Calculated mean nearest-neighbour distance and band gap of crystals of space group P2_1 that contain selenium

The following table gives calculated values for the mean nearest-neighbour distance and band gap of 8 crystals of space group P2_1 that contain selenium. All values come from PBEsol calculations performed in VASP 6.6.1.

| crystal | mean nearest-neighbour distance (Å) | band gap (eV) |
|---|---|---|
| AlInAg2Se4 | 2.46 | 0.000 |
| LiAgSe | 2.63 | 0.000 |
| Cd3Se3O10 | 1.80 | 3.161 |
| Pd2TeSe2S | 2.37 | 0.673 |
| Pd2Bi2TeSe | 2.68 | 0.000 |
| WMoSe6 | 2.39 | 0.000 |
| In4Se3S | 2.60 | 0.408 |
| GaAsP2Se6 | 2.30 | 0.424 |

As a rule, those crystals whose band gap is larger have a mean nearest-neighbour distance that is smaller. Not every pair follows the trend. In4Se3S, whose band gap is larger than that of WMoSe6 (0.408 eV versus 0.000 eV), has a mean nearest-neighbour distance of 2.60 Å, which is larger than the 2.39 Å found for WMoSe6.